Using the unnamed code and r2SCAN+D3(BJ), we determined the band gap, density and volume per atom of 7 crystals of space group Pnnm. The table summarizes these results.

```
crystal  band gap (eV)  density (g/cm³)  volume per atom (Å³)
SrCl2              6.1            2.758                  31.8
CN                 4.2            3.534                   6.1
GaTeCl             2.6            4.464                  28.9
SiN                2.1            2.829                  12.4
La4S3N2            1.4            5.383                  23.3
RuS2               1.0            6.024                  15.2
PdSe2              0.0            7.158                  20.4
```

The extremes of the band gap were 6.1 eV for SrCl2 and 0.0 eV for PdSe2. In general, a higher density went together with a smaller band gap, although not in every case. The tendency did not hold for CN compared with SiN: with a higher density (3.534 g/cm³ against 2.829 g/cm³), CN had a larger band gap, 4.2 eV against 2.1 eV.